### Calculated mean nearest-neighbour distance and longitudinal speed of sound of crystals of space group Cm that contain platinum

The table lists 8 crystals of space group Cm that contain platinum with their mean nearest-neighbour distance and longitudinal speed of sound. All values were calculated with PBEsol in the unnamed plane-wave code.

| crystal | mean nearest-neighbour distance (Å) | longitudinal speed of sound (km/s) |
|---|---|---|
| TaAg3Pt | 2.7274 | 4.2 |
| TaAg2Pt2 | 2.7328 | 4.4 |
| CrPdPt3 | 2.6929 | 4.4 |
| NiPt3W | 2.6541 | 4.8 |
| FeCoNi4Pt3 | 2.5243 | 5.2 |
| Ni3PtW | 2.5280 | 5.3 |
| TaAgPt3 | 2.7420 | 4.5 |
| CrPd3Pt | 2.6971 | 4.7 |

Crystals with a larger mean nearest-neighbour distance mostly have a lower longitudinal speed of sound. TaAgPt3 and TaAg3Pt go against this. TaAgPt3 has a larger mean nearest-neighbour distance (2.7420 Å against 2.7274 Å), yet its longitudinal speed of sound is higher (4.5 km/s against 4.2 km/s). TaAgPt3 has the largest mean nearest-neighbour distance in the table, 2.7420 Å. FeCoNi4Pt3 has the smallest, 2.5243 Å.